Values of formation energy and mean nearest-neighbour distance for 18 crystals that contain palladium follow. They were calculated with PBEsol in the unnamed code. Mean atomic masses follow from the formulas, not from the calculations.

| crystal | structure | mean atomic mass (u) | formation energy (eV/atom) | mean nearest-neighbour distance (Å) |
|---|---|---|---|---|
| PdPt3TeS3 | Pm | 114.43 | -0.33 | 2.3470 |
| NiPd2IrSi4 | Pm | 72.01 | -0.64 | 2.3706 |
| PdGe | zinc blende | 89.53 | 0.04 | 2.4019 |
| PdPt7Si7Ge | Pm | 108.83 | -0.70 | 2.4266 |
| Co2Pd2SiGe | P-6m2 | 71.90 | -0.23 | 2.4288 |
| Pd3Pt3Si2Ge | Pm | 114.81 | -0.68 | 2.4708 |
| PdRuGe2 | P2_1 | 88.19 | -0.38 | 2.4964 |
| Pd2Ir2SiGe | P-6m2 | 116.33 | -0.22 | 2.5151 |
| PdWSi | half-Heusler | 106.12 | 0.52 | 2.5274 |
| Al3Pd5 | Cmmm | 76.63 | -0.81 | 2.5553 |
| LiPd2Ge | Heusler | 73.10 | -0.62 | 2.5928 |
| TiPd | P2_1/m | 77.14 | -0.57 | 2.6732 |
| Pd2Ir7 | P-31m | 173.15 | 0.08 | 2.6823 |
| Pd2Te3 | R-3 | 119.13 | -0.35 | 2.6864 |
| Au2PdSn3 | P-3m1 | 142.75 | -0.33 | 2.7659 |
| AuPd | WC type | 151.69 | -0.03 | 2.8019 |
| Mg6PdSb | Amm2 | 46.75 | -0.20 | 2.8780 |
| La2CdPd2 | P4/mbm | 120.61 | -0.73 | 2.9019 |

The formation energy ranges from -0.81 eV/atom for Al3Pd5 to 0.52 eV/atom for PdWSi. Formation energy and mean atomic mass show no clear relation in this table.